# Band gaps of crystals that contain carbon

For this table we took 6 crystals that contain carbon and ran QSGW calculations in VASP to get their band gaps. The structures we used had already been relaxed with HSE06+D3, a different method from the one used here. We did not compute the mean atomic mass. We just read it off the chemical formula.

| crystal | mean atomic mass (u) | band gap (eV) |
|---|---|---|
| SeCO (R3m) | 35.7 | 8.13 |
| AuCN (R3m) | 74.3 | 6.52 |
| AgCN (R3m) | 44.6 | 6.99 |
| CSO (R3m) | 20.0 | 9.45 |
| TeCO (R3m) | 51.9 | 6.28 |
| H4CN2O (P-42_1m) | 7.5 | 8.98 |

The largest band gap in the table belonged to CSO (9.45 eV), and the smallest band gap belonged to TeCO (6.28 eV). We saw mean atomic mass run against band gap in the main, so that a larger band gap usually went with a lower mean atomic mass. One exception was AuCN against TeCO. AuCN had the larger band gap (6.52 eV against 6.28 eV), yet its mean atomic mass was higher, 74.3 u against 51.9 u.